# A comparison of minimum direct gaps across crystals that contain selenium

Here we consider 11 crystals that contain selenium and report their minimum direct gaps, which were calculated at the PBE level with GPAW 26.7.0 with local orbitals. The structures used here had previously been relaxed with PBEsol. Note that the mean atomic mass is determined by the composition, not by the calculations.

```
crystal       structure  mean atomic mass (u)  minimum direct gap (eV)
Al4SeS3              Pm                 35.38                      2.0
Cd2TeSe           P-4m2                107.85                      0.6
ScZn2Se3F         P-6m2                 61.66                      1.3
Ge2TeSe            R-3m                 87.96                      0.2
GaCuSe2           I-42d                 72.80                      0.2
Pb6SeS5           P-3m1                123.54                      0.3
Sc2Ge2Te3Se2         Cm                 86.21                      0.9
In4SeS3              Pm                 79.30                      1.5
Zn2SeS              R3m                 60.45                      1.6
Zn2SeS            P-4m2                 60.45                      1.7
Zn4TeSe3             Cm                 78.25                      1.0
```

The mean minimum direct gap is 1.4 eV among the 5 crystals that contain sulfur and 0.7 eV among the remaining ones. A larger minimum direct gap generally goes along with a lower mean atomic mass in this set. Not every pair follows this pattern. Although Sc2Ge2Te3Se2 has a larger minimum direct gap than GaCuSe2, 0.9 eV versus 0.2 eV, its mean atomic mass of 86.21 u is higher than that of GaCuSe2, which is 72.80 u.